### Table of Debye temperature, minimum direct gap and elastic constant C12 for crystals of two elements

Calculated values of Debye temperature, minimum direct gap and elastic constant C12 are given below for 9 crystals of two elements. All were obtained with PBEsol in GPAW.

| crystal | elastic Debye temperature (K) | minimum direct gap (eV) | C12 (GPa) |
|---|---|---|---|
| MgF2 (rutile) | 599.4 | 6.934 | 90.1 |
| Si7Ge (I-42m) | 565.4 | 0.552 | 62.0 |
| CdS (wurtzite) | 218.7 | 1.082 | 53.4 |
| BaCl2 (fluorite) | 199.7 | 5.491 | 22.7 |
| Ba3Ge2 (P4_32_12) | 178.7 | 0.409 | 18.4 |
| Ca2Sn (antifluorite) | 264.1 | 0.670 | 16.2 |
| Na3Sb (P6_3/mmc) | 233.0 | 0.443 | 15.7 |
| CsBr (CsCl type) | 140.6 | 4.438 | 8.2 |
| KCl (rock salt) | 237.8 | 5.127 | 6.2 |

A clear connection between the Debye temperature and the minimum direct gap is not apparent in these data. The minimum direct gap is largest for MgF2, with 6.934 eV, and smallest for Ba3Ge2, with 0.409 eV.